### Calculated net spin moment per atom, lattice parameter a and formation energy of crystals of space group Fd-3m that contain oxygen

For 6 crystals of space group Fd-3m that contain oxygen, the table gives the net spin moment per atom, lattice parameter a and formation energy as calculated with PBE in Quantum ESPRESSO.

```
crystal  net moment per atom (μB)  a (Å)  formation energy (eV/atom)
CdNiO2                        0.5   9.00                       -0.70
Ru3O4                         0.0   8.66                       -0.38
FeNiO2                        1.1   8.48                       -0.59
MgNiO2                        0.5   8.47                       -1.61
V3O4                          0.3   8.44                       -2.04
MnO2                          1.0   8.14                       -1.64
```

Of all crystals in the table, CdNiO2 has the largest lattice parameter a (9.00 Å) and MnO2 the smallest (8.14 Å). In most cases, a larger lattice parameter a goes together with a higher formation energy. The tendency does not hold for CdNiO2 and Ru3O4. With 9.00 Å against 8.66 Å, CdNiO2 has the larger lattice parameter a, yet its formation energy (-0.70 eV/atom) is lower than that of Ru3O4 (-0.38 eV/atom). The lattice parameter a of FeNiO2 (8.48 Å) is close to that of MgNiO2 (8.47 Å), while their formation energies differ clearly: -0.59 eV/atom against -1.61 eV/atom.